### Point defects in crystals that contain tin: change in volume per atom and distance to the site's neighbours

The table holds calculated change in volume per atom and distance to the site's neighbours for 7 point defects in crystals that contain tin. All runs used MACE-MPA-0+D3(BJ) in MACE.

| crystal | crystal structure | defect | change in volume (%) | mean distance to neighbours (Å) |
|---|---|---|---|---|
| SnS2 | CdI2 type | Y-doped, cell of 27 atoms | 1.5 | 2.71 |
| ZnAl4SnO8 | C2/m | 6.25% N | −2.0 | 1.92 |
| Ba2SnO4 | I4/mmm | Nb-doped, cell of 35 atoms | 0.4 | 2.03 |
| SnC | zinc blende | 25% B | 1.6 | 2.20 |
| Sn3SeS5 | P3m1 | Br-doped, cell of 36 atoms | 2.1 | 2.87 |
| SnO2 | rutile | 12.5% Pd | −1.1 | 2.04 |
| SiGe2Sn3N8 | Pm | 12.5% C | −0.7 | 1.84 |

Crystals with a larger distance to the site's neighbours mostly have a larger change in volume per atom as well, though not in every case. I note an exception in Y-doped SnS2 and SnC with 25% B. The distance to the site's neighbours is 2.71 Å for Y-doped SnS2 and 2.20 Å for SnC with 25% B, and the change in volume per atom is 1.5 % and 1.6 %, so the change in volume per atom of Y-doped SnS2 is smaller. The crystals that contain oxygen, 3 in number, average 2.00 Å in distance to the site's neighbours, while the rest average 2.41 Å. I find the largest distance to the site's neighbours for Br-doped Sn3SeS5 (2.87 Å) and the smallest for SiGe2Sn3N8 with 12.5% C (1.84 Å).